The following values of band gap, lattice parameter b and volume per atom were calculated for 11 crystals of space group Pm that contain nitrogen with LDA, using Quantum ESPRESSO.

```
crystal	band gap (eV)	b (Å)	volume per atom (Å³)
V2W3C2N3	0.000	2.74	9.346
CrWMo6N8	0.000	2.79	9.430
Nb2W3C2N3	0.000	2.81	10.221
Ta2W3C2N3	0.000	2.82	10.210
Si5GeN8	4.065	2.92	10.563
Si2GeN4	3.813	2.95	10.854
HfSi4GeN8	2.870	2.99	11.541
HfSi2N4	2.369	3.04	11.970
Si2Ge3SnN8	2.432	3.06	12.006
Zr3Hf3C2N2	0.000	3.23	14.075
GeSn5N8	0.425	3.35	15.299
```

The largest volume per atom in the table belongs to GeSn5N8, at 15.299 Å³. The smallest volume per atom belongs to V2W3C2N3, at 9.346 Å³. Where the lattice parameter b is larger, the volume per atom is usually larger as well. The tendency does not hold for Ta2W3C2N3 and Nb2W3C2N3. The lattice parameter b of Ta2W3C2N3 is larger, 2.82 Å against 2.81 Å, but its volume per atom, 10.210 Å³, is smaller than that of Nb2W3C2N3, 10.221 Å³. Moving down the group in the series V2W3C2N3 9.346 Å³, Nb2W3C2N3 10.221 Å³, Ta2W3C2N3 10.210 Å³, the volume per atom changes direction along the way.